Worked example: maximum atomic spin moments of crystals that contain oxygen

We look at 10 crystals that contain oxygen. The table gives their maximum atomic spin moments. The values were calculated in VASP 6.6.1 with LDA+U. The structures used here come from an earlier relaxation with PBE. Note the mean atomic mass column. It is taken from the formula, not from the calculations.

| crystal | structure | mean atomic mass (u) | max. spin moment of an atom (μB) |
|---|---|---|---|
| ZrMn2WO8 | Amm2 | 43 | 3.8 |
| CoO | I-4m2 | 37 | 2.6 |
| Ti2TaVO8 | P1 | 38 | 1.8 |
| ZrFe2WO8 | Amm2 | 43 | 4.2 |
| ZrCo2WO8 | Amm2 | 43 | 3.0 |
| TiCoO3 | R-3 | 31 | 2.7 |
| TiVW2O8 | Immm | 50 | 1.9 |
| HfV3O8 | Pm | 38 | 1.1 |
| YMnO3 | P6_3/mmc | 38 | 3.9 |
| Na2MgMn3O8 | R-3m | 26 | 3.1 |

Of all the crystals, ZrFe2WO8 has the largest maximum atomic spin moment. It is 4.2 μB. At the other end stands HfV3O8, with 1.1 μB. The mean atomic mass and the maximum atomic spin moment show no clear relation in this table. Take the 3 crystals that contain vanadium. Their maximum atomic spin moment is 1.6 μB on average. The remaining crystals average 3.3 μB.

These calculations do not show whether all of these crystals can be made. Some exist only on paper.